## Point defects in crystals that contain tin: maximum shift of a host atom and outward shift of the neighbours

This section collects maximum shift of a host atom and outward shift of the neighbours for 12 point defects in crystals that contain tin. The values are results of PBEsol calculations carried out with the unnamed plane-wave code.

| crystal | crystal structure | defect | max. shift of a host atom (Å) | mean outward shift of neighbours (Å) |
|---|---|---|---|---|
| Ti3Sn | Cu3Au type | Sn vacancy, cell of 31 atoms | 0.00 | 0.00 |
| CoRu2Sn | Heusler | Ru-on-Sn antisite, cell of 32 atoms | 0.34 | −0.09 |
| Si5GeSn2 | R3m | Si-on-Sn antisite (site 2 of 4), cell of 48 atoms | 0.20 | −0.18 |
| In5Sn | R32 | In vacancy (next to 10 In and 2 Sn), cell of 23 atoms | 0.11 | −0.07 |
| SiGe2Sn | P-4m2 | Ge-on-Sn antisite, cell of 32 atoms | 0.13 | −0.13 |
| SiSnSe2S2 | C2 | Si-on-Sn antisite, +3% biaxial strain in the (001) plane, cell of 30 atoms | 0.29 | −0.27 |
| Si9GeSn2 | P31m | Si vacancy (next to 1 Ge, 1 Si and 2 Sn), cell of 35 atoms | 0.43 | −0.31 |
| Pd9Sn2Bi | P4/mmm | Sn-on-Pd antisite (site 3 of 4), cell of 24 atoms | 0.03 | 0.00 |
| SiGeSnN4 | Pm | Ge-on-Sn antisite (site 1 of 2), cell of 28 atoms | 0.26 | −0.17 |
| Y4Sn3 | I-43d | Sn-on-Y antisite, cell of 28 atoms | 0.17 | −0.01 |
| Ti2ZnSn | Pmmm | Zn vacancy, cell of 31 atoms | 0.06 | 0.00 |
| Si2Ge3Sn | P3m1 | Si vacancy (site 2 of 4), cell of 47 atoms | 1.99 | −0.55 |

The maximum shift of a host atom and the outward shift of the neighbours tend to move in opposite directions: a larger maximum shift of a host atom usually comes with a smaller outward shift of the neighbours. An exception is found in the Ru-on-Sn antisite in CoRu2Sn and the Si-on-Sn antisite in Si5GeSn2. The maximum shift of a host atom is 0.34 Å for the Ru-on-Sn antisite in CoRu2Sn and 0.20 Å for the Si-on-Sn antisite in Si5GeSn2, so the Ru-on-Sn antisite in CoRu2Sn has the larger maximum shift of a host atom, while its outward shift of the neighbours, −0.09 Å, is larger than that of the Si-on-Sn antisite in Si5GeSn2, −0.18 Å. The 6 crystals that contain silicon have a mean outward shift of the neighbours of −0.27 Å, the others one of −0.03 Å.